**Computed ionisation energy and band gap for films that contain zinc**

Here are the ionisation energy and band gap I calculated for 8 films that contain zinc, using PW91 as implemented in SIESTA 5.4.2. The crystal structures themselves had been relaxed beforehand with PBE.

| crystal | crystal structure | film | ionisation energy (eV) | band gap (eV) |
|---|---|---|---|---|
| Mg5ZnO6(100) | C2/m | 4.5 Å | 3.6 | 0.555 |
| CaZn2As2(10-11) | P-3m1 | 9.7 Å | 4.7 | 0.963 |
| ZnSiN2(11-20) | R3m | 9.3 Å | 5.3 | 1.218 |
| MgZn2SeS2(11-20) | P3m1 | 5.9 Å | 5.9 | 2.742 |
| Zn5SeS4(11-20) | R3m | 5.8 Å | 6.1 | 2.621 |
| ZnBeO2(11-20) | P3m1 | 4.5 Å | 6.1 | 2.782 |
| ZnP2O6(001) | C2/c | 9.5 Å | 7.1 | 2.476 |
| ZnWO4(001) | P2/c | 5.0 Å | 7.7 | 3.813 |

The highest ionisation energy belongs to ZnWO4(001) and the lowest ionisation energy belongs to Mg5ZnO6(100), with values of 7.7 eV and 3.6 eV. The ionisation energy follows the band gap fairly well, in the sense that crystals whose band gap is larger mostly have a higher ionisation energy too. An example that does not follow the pattern is MgZn2SeS2(11-20), whose band gap of 2.742 eV exceeds the 2.476 eV of ZnP2O6(001), while the ionisation energy of MgZn2SeS2(11-20) (5.9 eV) is lower than that of ZnP2O6(001) (7.1 eV).